For 6 crystals that contain aluminium, we calculated the band gaps with LDA (VWN), using FLEUR, and gathered the results in the table. For the geometry, an earlier relaxation with r2SCAN+rVV10 was used. One property here is not a result of the calculations at all: the mean atomic mass follows from the formula alone.

| crystal | structure | band gap (eV) | mean atomic mass (u) |
|---|---|---|---|
| Al2PN | P-3m1 | 0.000 | 25 |
| Al2Ge2S5 | P-3m1 | 0.000 | 40 |
| Al2Si2TeS | P2/m | 0.912 | 45 |
| AlSiTe | R-3m | 0.852 | 61 |
| AlGeTe3 | P-31m | 0.891 | 96 |
| AlPbTe3 | P-31m | 0.000 | 123 |

In this set, the mean atomic mass does not follow the band gap in any obvious way.